### Calculated effective electron mass and minimum direct gap of crystals that contain fluorine

Here you find 10 crystals that contain fluorine with their effective electron mass and minimum direct gap, each calculated with PBE+D3(BJ) in CP2K.

\begin{tabular}{lrrr}
\hline
crystal & structure & electron mass (mₑ) & minimum direct gap (eV) \\
\hline
KIF2 & R-3m & 2.5 & 2.5 \\
Cs5RbF6 & P-3m1 & 0.7 & 5.7 \\
Na4SrSe2F2 & P4/mmm & 0.4 & 1.4 \\
SrIF & P4/nmm & 0.4 & 4.4 \\
RbMgF3 & cubic perovskite & 0.5 & 7.3 \\
CuSbBr2F2 & Pmn2\_1 & 0.6 & 0.8 \\
CsCuF2 & R-3m & 0.6 & 0.5 \\
NaMgF3 & cubic perovskite & 0.6 & 6.5 \\
CaCdF4 & P4/nmm & 0.6 & 2.9 \\
CsSb4F13 & I-4 & 1.8 & 4.6 \\
\hline
\end{tabular}

This set of crystals shows no clear link between minimum direct gap and effective electron mass. The minimum direct gap ranges from 0.5 eV for CsCuF2 up to 7.3 eV for RbMgF3.